### Calculated values of surface energy, mean nearest-neighbour distance and density of states near the Fermi level for films that contain silicon

The table lists the surface energy, mean nearest-neighbour distance and density of states near the Fermi level of 9 films that contain silicon, calculated with PBEsol in VASP 6.6.1.

```
crystal            crystal structure    film  surface energy (J/m²)  mean nearest-neighbour distance (Å)  DOS within 0.2 eV of the Fermi level (states/eV per atom)
NiPdSiGe(100)                 Pmn2_1   6.7 Å                  1.565                               2.3143                                                       0.41
TiSi(010)                       Pnma   7.2 Å                  2.185                               2.4367                                                       0.69
NiPtSi(110)             half-Heusler   7.8 Å                  1.779                               2.3412                                                       0.53
Ni2Pt2SiGe(11-20)               P3m1   7.8 Å                  1.797                               2.3378                                                       0.60
NiSi(100)                       Pnma  10.2 Å                  2.422                               2.2639                                                       0.43
BaMgSi(100)                   P4/nmm   6.9 Å                  0.905                               2.9061                                                       0.53
CoNiSiGe(010)                 P2_1/m   9.8 Å                  2.043                               2.2537                                                       0.47
NiPdSi2(010)                  P2_1/m   6.8 Å                  1.840                               2.2759                                                       0.40
SiSn(11-20)                NiAs type   3.8 Å                  0.640                               2.7245                                                       0.62
```

Values of the density of states near the Fermi level lie between 0.40 states/eV per atom, for NiPdSi2(010), and 0.69 states/eV per atom, for TiSi(010). Where the mean nearest-neighbour distance is larger, the density of states near the Fermi level is usually higher too. The trend does not hold for NiPdSiGe(100) and CoNiSiGe(010). Although the mean nearest-neighbour distance of NiPdSiGe(100) is larger (2.3143 Å compared with 2.2537 Å), its density of states near the Fermi level is lower, at 0.41 states/eV per atom against 0.47 states/eV per atom. For the 6 crystals that contain nickel, the mean density of states near the Fermi level is 0.47 states/eV per atom. The remaining crystals average 0.61 states/eV per atom.